## Longitudinal speed of sound, transverse speed of sound and volume per atom for crystals of space group R32

This table holds calculated longitudinal speed of sound, transverse speed of sound and volume per atom for 12 crystals of space group R32. The calculations used PET-MAD-S 1.6 as implemented in UPET 0.3.1.

```
crystal    longitudinal speed of sound (km/s)  transverse speed of sound (km/s)  volume per atom (Å³)
W2MoC3                                   6.67                               4.0                  10.5
InAg5                                    3.37                               1.6                  18.1
Lu2Mg                                    2.77                               1.2                  26.5
VMo2N3                                   7.51                               4.2                   9.6
HfNb5N6                                  7.15                               4.4                  10.8
WMo2C3                                   6.91                               4.0                  10.4
BaSr3Si8                                 5.16                               2.8                  23.8
Ba3SrSi8                                 4.87                               2.8                  24.8
TaW2N3                                   5.68                               3.1                  10.4
W3PN2                                    4.97                               2.4                  12.0
Zr2CdHgS6                                5.11                               2.5                  22.6
In4Se3S3                                 4.29                               2.0                  24.0
```

Lu2Mg has the largest volume per atom in the table (26.5 Å³), and VMo2N3 has the smallest volume per atom (9.6 Å³). Where the volume per atom is larger, the longitudinal speed of sound is usually lower. One case against the trend: for HfNb5N6 the volume per atom is 10.8 Å³ and the longitudinal speed of sound is 7.15 km/s, for TaW2N3 the volume per atom is 10.4 Å³ and the longitudinal speed of sound is 5.68 km/s. The larger volume per atom here comes with the higher longitudinal speed of sound. Of the listed crystals, 4 contain nitrogen. Their mean volume per atom is 10.7 Å³, against 20.1 Å³ for the remainder.